**Calculated effective electron mass and formation energy of crystals that contain gallium**

In this experiment the effective electron mass and formation energy of 11 crystals that contain gallium were computed with HSE06, and VASP was used for all runs. The table collects the results.

\begin{tabular}{lrrr}
\hline
crystal & structure & electron mass (mₑ) & formation energy (eV/atom) \\
\hline
GaIn6Sb7 & R3 & 0.02 & -0.227 \\
Ga3InSb4 & P-43m & 0.03 & -0.231 \\
GaAgHg2Se4 & I-42m & 0.05 & -0.445 \\
GaAgHg2SeS3 & Cm & 0.10 & -0.422 \\
NaGa2AgSe4 & I-4 & 0.17 & -0.776 \\
Al5Ga3As4P4 & Cm & 0.25 & -0.363 \\
GaInAg2O4 & P2/m & 0.33 & -1.189 \\
ScAlGa2O6 & R3 & 0.38 & -2.686 \\
YGaN2 & R-3m & 0.40 & -0.887 \\
Be2GaCuS4 & I-42m & 0.42 & -0.918 \\
GaB3N4 & P-43m & 0.46 & -0.799 \\
\hline
\end{tabular}

No crystal here exceeds GaIn6Sb7 in formation energy, which reaches -0.227 eV/atom, and none falls below ScAlGa2O6, which comes to -2.686 eV/atom. In most pairs of crystals, the one with the larger effective electron mass has the lower formation energy. The tendency does not hold for GaB3N4 compared with GaInAg2O4. With 0.46 mₑ its effective electron mass is larger than the 0.33 mₑ of GaInAg2O4, while its formation energy of -0.799 eV/atom is higher than -1.189 eV/atom.